**Table: density of states near the Fermi level and net spin moment per atom of films that contain iron**

The following 7 films that contain iron were calculated with LDA in FLEUR. The table gives their density of states near the Fermi level and net spin moment per atom. The crystal structures were relaxed with PBEsol before these calculations.

| crystal | crystal structure | film | DOS within 0.2 eV of the Fermi level (states/eV per atom) | net moment per atom (μB) |
|---|---|---|---|---|
| FeB4(010) | Pnnm | 13.2 Å | 0.235 | 0.021 |
| Fe3NiPt(001) | – | 13 Å, Pt at the surface | 1.161 | 1.677 |
| MnFe2Ni2(110) | – | 8 Å, Mn at the surface | 1.417 | 1.891 |
| FeNi(11-20) | WC type | 7.4 Å | 1.170 | 1.653 |
| FeB(001) | Cmcm | 8.9 Å | 0.842 | 0.607 |
| FeCo2(11-20) | P-3m1 | 6.2 Å | 1.283 | 1.952 |
| AlFe(110) | CsCl type | 8.0 Å | 1.097 | 0.625 |

The net spin moment per atom mostly increases along with the density of states near the Fermi level, with some exceptions. One exception is MnFe2Ni2(110) compared with FeCo2(11-20). Its density of states near the Fermi level of 1.417 states/eV per atom exceeds the 1.283 states/eV per atom of FeCo2(11-20), while its net spin moment per atom of 1.891 μB is smaller than the 1.952 μB of FeCo2(11-20). The net spin moment per atom ranges from 0.021 μB for FeB4(010) to 1.952 μB for FeCo2(11-20).